**Worked example: density of states near the Fermi level and mean nearest-neighbour distance of films with (100) faces**

We start from 11 films with (100) faces. For each of them the table gives the density of states near the Fermi level and mean nearest-neighbour distance, calculated at the LDA level with CP2K.

```
crystal,crystal structure,film,DOS within 0.2 eV of the Fermi level (states/eV per atom),mean nearest-neighbour distance (Å)
MnP(100),–,"8 Å, P at the surface",0.77,2.2462
TiSi2(100),Fddd,6.0 Å,0.68,2.4573
Si4C(100),I-4m2,5.3 Å,0.47,2.0477
Zr3Si2(100),P4/mbm,7.1 Å,1.08,2.5879
ZrGe(100),NiAs type,9.4 Å,0.55,2.6673
VO2(100),P4_2/mnm,6.8 Å,0.84,1.7973
ZrGa3(100),–,"10 Å, Ga at the surface",0.58,2.6940
Zr5Ga9Cd6(100),–,"10 Å, Cd at the surface",0.64,2.7753
NiGe(100),Pnma,7.9 Å,0.56,2.3179
AlNi3Si2(100),–,"8 Å, Al at the surface",0.48,2.2562
La2GaCo2Si(100),–,"8 Å, Ga at the surface",0.82,2.4377
```

Knowing the mean nearest-neighbour distance of a crystal here tells us little about its density of states near the Fermi level.